The table covers 19 crystals of space group I-42d. Each row gives mean nearest-neighbour distance and band gap as calculated with PBEsol, using SIESTA.

```
crystal  mean nearest-neighbour distance (Å)  band gap (eV)
InAlN2                                 1.971            1.5
AlAuS2                                 2.330            1.0
NaPN2                                  1.843            4.5
Zn2SiO4                                1.743            2.9
WS2                                    2.265            0.0
AlInAs2                                2.519            0.7
CaTiN2                                 2.040            2.6
Zn2SeS                                 2.347            1.8
Ga2GeSe                                2.471            0.3
MgSnAs2                                2.627            0.5
TlCuSe2                                2.483            0.0
AlCuTe2                                2.584            1.3
MgSiP2                                 2.334            1.2
InAgSe2                                2.629            0.0
SnPb3                                  3.134            0.0
MgSiAs2                                2.439            1.2
MgSiN2                                 1.848            3.3
AlAuSe2                                2.473            0.2
ZnGeAs2                                2.462            0.2
```

On the whole, the mean nearest-neighbour distance falls as the band gap rises: where the band gap is larger, the mean nearest-neighbour distance tends to be smaller. Compare AlCuTe2 with WS2. The band gap is 1.3 eV for AlCuTe2 and 0.0 eV for WS2. The mean nearest-neighbour distance is 2.584 Å and 2.265 Å. So AlCuTe2 has the larger band gap and yet the larger mean nearest-neighbour distance. SnPb3 has the largest mean nearest-neighbour distance in the table, 3.134 Å, and Zn2SiO4 the smallest, 1.743 Å.